Comparing films with (110) faces by work function, density of states near the Fermi level and surface energy

The table below lists the work function, density of states near the Fermi level and surface energy of 21 films with (110) faces, all calculated with PBE in VASP.

| crystal | crystal structure | film | work function (eV) | DOS within 0.2 eV of the Fermi level (states/eV per atom) | surface energy (J/m²) |
|---|---|---|---|---|---|
| Pt(110) | fcc | 12.6 Å | 5.3 | 1.90 | 1.9 |
| MnFeB8(110) | P2/m | 7.5 Å | 5.0 | 0.33 | 1.8 |
| Ir(110) | fcc | 4.1 Å | 4.8 | 1.67 | 2.8 |
| AlNiAg(110) | I4mm | 8.5 Å | 4.7 | 0.46 | 1.2 |
| TlAs(110) | zinc blende | 13.5 Å | 4.6 | 0.04 | 0.3 |
| MnAlNiPd(110) | P4mm | 8.3 Å | 4.6 | 0.47 | 1.4 |
| AlFe(110) | CsCl type | 10.2 Å | 4.6 | 1.02 | 1.9 |
| CrCo2Si(110) | Heusler | 4.0 Å | 4.6 | 1.22 | 2.1 |
| Mo(110) | bcc | 15.7 Å | 4.5 | 0.79 | 2.8 |
| TaNbW3(110) | I4mm | 4.6 Å | 4.5 | 1.40 | 2.9 |
| AlCu2Mo(110) | P4/mmm | 5.9 Å | 4.5 | 0.69 | 1.8 |
| NbAlRu2(110) | Heusler | 8.7 Å | 4.5 | 0.58 | 2.5 |
| Ga2Ni3Sb2(110) | C2/m | 10.9 Å | 4.4 | 0.48 | 1.0 |
| Ti3CoPd2Ge3(110) | Amm2 | 5.3 Å | 4.3 | 0.77 | 1.8 |
| Ag(110) | fcc | 13.2 Å | 4.1 | 0.28 | 0.8 |
| ZrTiC2(110) | P4/mmm | 15.9 Å | 4.1 | 0.16 | 1.4 |
| V2CN(110) | P4/mmm | 6.2 Å | 4.0 | 0.90 | 1.2 |
| LuAuSn(110) | half-Heusler | 9.4 Å | 3.9 | 0.47 | 1.2 |
| Hf2Ta3C5(110) | I4/mmm | 9.1 Å | 3.5 | 0.24 | 1.5 |
| HfTiN2(110) | P4/mmm | 8.8 Å | 2.3 | 0.53 | 1.4 |
| SrN2(110) | I4/mmm | 13.6 Å | 1.6 | 0.57 | 0.4 |

Next, compare density of states near the Fermi level and surface energy. In this table, a higher density of states near the Fermi level usually goes along with a higher surface energy. Looking closely, SrN2(110) and Hf2Ta3C5(110) do not fit the pattern. The density of states near the Fermi level is 0.57 states/eV per atom for SrN2(110) and 0.24 states/eV per atom for Hf2Ta3C5(110), while the surface energy is 0.4 J/m² for SrN2(110) and 1.5 J/m² for Hf2Ta3C5(110), so the surface energy of SrN2(110) is lower. Another counterexample comes from V2CN(110) and MnFeB8(110). If you look at the density of states near the Fermi level, V2CN(110) has the higher value (0.90 states/eV per atom against 0.33 states/eV per atom). Now look at the surface energy. Here V2CN(110) has 1.2 J/m² and MnFeB8(110) has 1.8 J/m², so the surface energy of V2CN(110) is lower than that of MnFeB8(110). The 3 crystals that contain nitrogen have a mean surface energy of 1.0 J/m². For the others, the mean is 1.7 J/m². Look at NbAlRu2(110) next to SrN2(110). Both have about the same density of states near the Fermi level (0.58 states/eV per atom against 0.57 states/eV per atom), but the surface energy is 2.5 J/m² for NbAlRu2(110) and 0.4 J/m² for SrN2(110).